**Crystals of three elements, calculated band gaps**

For 10 crystals of three elements we have calculated the band gaps with HSE06+D3(BJ), and the runs were done in VASP 6.6.1. The results are tabulated below. These runs used structures relaxed previously with LDA. The mean atomic mass is not a calculated result. It follows directly from the formula.

| crystal | structure | band gap (eV) | mean atomic mass (u) |
|---|---|---|---|
| MgSiN2 | Pna2_1 | 5.72 | 20.1 |
| NaLi2As | Heusler | 1.83 | 27.9 |
| Mg4Te3Se | P-43m | 3.05 | 69.9 |
| Cd4Te3Se | P-43m | 1.55 | 113.9 |
| Zn4Te3Se | P-43m | 2.19 | 90.4 |
| Si2GeN4 | Pm | 5.38 | 26.4 |
| SrAgAs | P6_3/mmc | 0.67 | 90.1 |
| InAlN2 | Cm | 2.52 | 42.5 |
| Li2AuAs | Heusler | 0.00 | 71.4 |
| Cd2TeSe | P3m1 | 1.23 | 107.8 |

Band gap runs from 0.00 eV for Li2AuAs up to 5.72 eV for MgSiN2. Band gap and mean atomic mass broadly run against each other here: a larger band gap usually comes with a lower mean atomic mass. Cd4Te3Se goes against this: its band gap is larger than that of Li2AuAs (1.55 eV against 0.00 eV), yet its mean atomic mass is higher (113.9 u against 71.4 u). Averaged over the 3 crystals that contain nitrogen, the band gap is 4.54 eV. For the remainder the average is 1.50 eV.